## Crystals that contain manganese: calculated minimum direct gap and maximum atomic spin moment

The minimum direct gap and maximum atomic spin moment of 7 crystals that contain manganese were obtained from SCAN calculations performed with VASP and are collected in the table. Structural relaxation had been performed with PBEsol before the calculations reported here. The mean atomic mass is not a result of the calculations but follows directly from the chemical formula.

\begin{tabular}{lrrrr}
\hline
crystal & structure & minimum direct gap (eV) & mean atomic mass (u) & max. spin moment of an atom (μB) \\
\hline
ZrMnO3 & R-3 & 2.76 & 38.83 & 4.490 \\
TiMnO3 & R-3 & 1.76 & 30.16 & 4.405 \\
MnSe & NiAs type & 1.10 & 66.95 & 4.194 \\
MnO2 & rutile & 0.49 & 28.98 & 2.600 \\
MnO2 & Pnnm & 0.51 & 28.98 & 2.590 \\
MnO2 & P4\_2/mnm & 0.47 & 28.98 & 2.589 \\
MnCoO3 & R-3 & 1.08 & 32.37 & 2.560 \\
\hline
\end{tabular}

Of all entries, ZrMnO3 has the largest minimum direct gap and MnO2 (P4_2/mnm) the smallest, with 2.76 eV and 0.47 eV respectively. The minimum direct gap and the mean atomic mass are found to rise together in most cases. ZrMnO3 goes against this: its minimum direct gap is larger than that of MnSe (2.76 eV against 1.10 eV), yet its mean atomic mass is lower (38.83 u against 66.95 u). For MnSe and MnCoO3, the minimum direct gap is nearly identical (1.10 eV and 1.08 eV), but the mean atomic mass differs markedly (66.95 u and 32.37 u).